### Point defects in crystals that contain tantalum: change in volume per atom and distance to the site's neighbours

Below you'll find 14 point defects in crystals that contain tantalum with their change in volume per atom and distance to the site's neighbours. These are calculated values. The method was PET-MAD-S 1.6, run in UPET.

\begin{tabular}{lrrrr}
\hline
crystal & crystal structure & defect & change in volume (\%) & mean distance to neighbours (Å) \\
\hline
Ti4TaAl2C3 & R3m & S-doped, cell of 40 atoms & 1.481 & 2.27 \\
ZrTa4C5 & R-3m & 5\% B & 0.338 & 2.24 \\
TaN & WC type & 12.5\% O & 0.203 & 2.25 \\
TaWMoN3 & P3m1 & Nb-doped, cell of 24 atoms & 0.036 & 2.22 \\
TaNbO5 & Pm & W-doped, cell of 28 atoms & -0.507 & 1.94 \\
Ta3Nb2C5 & R-3m & 11.1\% Hf & 0.602 & 2.27 \\
Ta5B6 & Cmmm & 8.33\% N & 1.314 & 2.10 \\
Ta4NbN5 & Amm2 & 10\% O & 0.031 & 2.24 \\
TiTaSi4 & Amm2 & 25\% Ge & 3.210 & 2.62 \\
TaNbAs2 & Imm2 & 20\% Zr & 1.385 & 2.68 \\
TaWN2 & Pmm2 & 8.33\% O & 0.050 & 2.23 \\
TiTaAl6 & Cmmm & Mg-doped, cell of 32 atoms & 1.461 & 2.88 \\
LiTaO3 & R3c & Au-doped, cell of 70 atoms & -0.261 & 2.01 \\
HfTa3C4 & Pm-3m & P-doped, cell of 32 atoms & 3.066 & 2.43 \\
\hline
\end{tabular}

The change in volume per atom ranges from -0.507 % for W-doped TaNbO5 to 3.210 % for TiTaSi4 with 25% Ge. Crystals with a larger distance to the site's neighbours mostly have a larger change in volume per atom as well. It is a tendency, not a strict rule. Against this, Ta4NbN5 with 10% O has a larger distance to the site's neighbours than Ta5B6 with 8.33% N (2.24 Å against 2.10 Å). Its change in volume per atom, 0.031 %, is smaller than that of Ta5B6 with 8.33% N, 1.314 %. TaNbAs2 with 20% Zr and S-doped Ti4TaAl2C3 also go against the tendency. With 2.68 Å against 2.27 Å, TaNbAs2 with 20% Zr has the larger distance to the site's neighbours. Its change in volume per atom of 1.385 % is still smaller than the 1.481 % of S-doped Ti4TaAl2C3. For the 3 crystals that contain titanium, I get a mean change in volume per atom of 2.051 %. The remaining ones give 0.569 %.